### Calculated maximum atomic spin moment and maximum gap near the Fermi level of point defects in crystals that contain gallium

The following table covers 10 point defects in crystals that contain gallium. The maximum atomic spin moment and maximum gap near the Fermi level given there were calculated in SIESTA 5.4.2 with LDA. The structures were not relaxed in these calculations but had been relaxed with PBE before.

| crystal | crystal structure | defect | max. spin moment of an atom (μB) | max. gap near the Fermi level (eV) |
|---|---|---|---|---|
| GaTe | – | Te-on-Ga antisite, sheet, cell of 36 atoms | 0.35 | 0.37 |
| AlGa5P6 | P3m1 | Ga vacancy (site 1 of 5), cell of 47 atoms | 0.38 | 0.79 |
| GaInO3 | P6_3/mmc | In vacancy, cell of 29 atoms | 0.36 | 1.22 |
| AlGaO3 | R32 | Pb-doped, cell of 40 atoms | 0.24 | 1.73 |
| GaP | R-3m | Ga-on-P antisite, cell of 28 atoms | 0.00 | 0.45 |
| Al5GaN6 | R3 | Ge-doped, cell of 48 atoms | 0.21 | 3.17 |
| AlGaB4N6 | P3m1 | Ge-doped, cell of 48 atoms | 0.35 | 1.84 |
| GaSe | – | Ga vacancy, sheet, cell of 63 atoms | 0.23 | 1.55 |
| Al3GaO6 | Cm | Ge-doped, cell of 40 atoms | 0.30 | 2.37 |
| GaInP2 | Pmn2_1 | Ga-on-P antisite (next to 3 Ga and 1 In), −2.25% biaxial strain in the (001) plane, cell of 32 atoms | 0.00 | 0.28 |

There is no evident connection between the maximum atomic spin moment and the maximum gap near the Fermi level among these crystals. Averaged over the 3 crystals that contain phosphorus, the maximum atomic spin moment is 0.13 μB. For the remaining crystals it is 0.29 μB.